**Calculated density and mean nearest-neighbour distance of crystals of four elements**

Below are 15 crystals of four elements with their density and mean nearest-neighbour distance. Every value comes from a PET-OMat-S calculation in UPET.

```json
[
  {"crystal": "LuMgIn3Tl3", "structure": "P-4m2", "density (g/cm³)": 9.2, "mean nearest-neighbour distance (Å)": 3.3150},
  {"crystal": "Na2Al2SiAs", "structure": "P4mm", "density (g/cm³)": 2.6, "mean nearest-neighbour distance (Å)": 2.7554},
  {"crystal": "TaNb4W8Mo", "structure": "Amm2", "density (g/cm³)": 15.0, "mean nearest-neighbour distance (Å)": 2.7532},
  {"crystal": "Mg7PbTe2Se6", "structure": "Amm2", "density (g/cm³)": 3.8, "mean nearest-neighbour distance (Å)": 2.6441},
  {"crystal": "MnZnAlCu", "structure": "P4mm", "density (g/cm³)": 6.6, "mean nearest-neighbour distance (Å)": 2.5953},
  {"crystal": "CoCu2SnTe4", "structure": "C2", "density (g/cm³)": 6.0, "mean nearest-neighbour distance (Å)": 2.5873},
  {"crystal": "Mn2Al2GaGe", "structure": "P4mm", "density (g/cm³)": 5.7, "mean nearest-neighbour distance (Å)": 2.5561},
  {"crystal": "Ti2TaNi3Ge3", "structure": "Amm2", "density (g/cm³)": 8.8, "mean nearest-neighbour distance (Å)": 2.4716},
  {"crystal": "Ti4Pt3RuSi8", "structure": "Pm", "density (g/cm³)": 7.3, "mean nearest-neighbour distance (Å)": 2.4686},
  {"crystal": "ZrHfNi2Si4", "structure": "Pm", "density (g/cm³)": 7.2, "mean nearest-neighbour distance (Å)": 2.4636},
  {"crystal": "AlGa3P3N", "structure": "Pmm2", "density (g/cm³)": 4.0, "mean nearest-neighbour distance (Å)": 2.2334},
  {"crystal": "HfVW2N2", "structure": "P4mm", "density (g/cm³)": 14.1, "mean nearest-neighbour distance (Å)": 2.1597},
  {"crystal": "Cd2CoTeO6", "structure": "Fm-3m", "density (g/cm³)": 6.8, "mean nearest-neighbour distance (Å)": 2.1089},
  {"crystal": "ScNb2AlO8", "structure": "C222", "density (g/cm³)": 4.2, "mean nearest-neighbour distance (Å)": 1.9716},
  {"crystal": "HfW2SiO10", "structure": "Pmm2", "density (g/cm³)": 6.8, "mean nearest-neighbour distance (Å)": 1.8389}
]
```

For these crystals, the mean nearest-neighbour distance and the density appear unrelated. The largest mean nearest-neighbour distance belongs to LuMgIn3Tl3 (3.3150 Å), the smallest mean nearest-neighbour distance to HfW2SiO10 (1.8389 Å).